The surface energy, mean nearest-neighbour distance, minimum direct gap and electron affinity shown here were obtained from r2SCAN calculations in VASP 6.6.1 for 10 films with (001) faces that contain oxygen.

```
crystal	crystal structure	film	surface energy (J/m²)	mean nearest-neighbour distance (Å)	minimum direct gap (eV)	electron affinity (eV)
CdO(001)	rock salt	9.4 Å	0.764	2.356	1.548	4.760
BiVO4(001)	I4_1/a	5.8 Å	0.412	1.816	3.061	4.603
TiO2(001)	Pnma	18.0 Å	0.861	1.838	3.149	3.856
HfO2(001)	Pbca	15.1 Å	1.974	2.052	3.933	3.676
ZrGeO4(001)	I4_1/a	7.9 Å	1.138	1.833	4.498	3.333
YAsO4(001)	I4_1/a	11.1 Å	0.917	1.804	4.575	3.155
Ba2PdO3(001)	Immm	19.8 Å	0.501	2.260	0.692	2.100
CaSO4(001)	Cmcm	3.5 Å	0.475	1.633	6.173	1.534
BaGeO3(001)	P2_12_12_1	6.4 Å	0.422	1.931	4.285	1.220
MgO(001)	rock salt	10.4 Å	1.104	2.091	4.294	1.152
```

CaSO4(001) had the largest minimum direct gap of all the crystals, 6.173 eV, whereas the minimum direct gap of Ba2PdO3(001) was the smallest, 0.692 eV. When the crystals were compared, those with a larger mean nearest-neighbour distance mostly had a smaller minimum direct gap. An exception to this was MgO(001): its mean nearest-neighbour distance (2.091 Å) was larger than that of BiVO4(001) (1.816 Å), but its minimum direct gap (4.294 eV) was larger than that of BiVO4(001) (3.061 eV).